# Table: density, lattice parameter c and mean nearest-neighbour distance of crystals with the wurtzite structure

The 8 crystals with the wurtzite structure in the following table were each treated with PBE+SOC in SIESTA 5.4.2, and the table shows the calculated density, lattice parameter c and mean nearest-neighbour distance.

| crystal | density (g/cm³) | c (Å) | mean nearest-neighbour distance (Å) |
|---|---|---|---|
| ZnTe | 5.453 | 7.1140 | 2.6710 |
| InN | 6.492 | 5.8380 | 2.2012 |
| ZnO | 5.495 | 5.2604 | 1.9977 |
| LiI | 3.218 | 7.4886 | 2.8193 |
| CdO | 6.289 | 5.7816 | 2.2221 |
| GaP | 3.936 | 6.4377 | 2.3957 |
| CdTe | 5.557 | 7.5983 | 2.8541 |
| BeTe | 5.037 | 6.5629 | 2.4449 |

Crystals with a larger lattice parameter c tend to have a larger mean nearest-neighbour distance as well, although the trend is not perfect. Compare InN with CdO: InN has the larger lattice parameter c (5.8380 Å against 5.7816 Å) but the smaller mean nearest-neighbour distance (2.2012 Å against 2.2221 Å). At the top of the range for mean nearest-neighbour distance is CdTe, with 2.8541 Å. At the bottom is ZnO, with 1.9977 Å.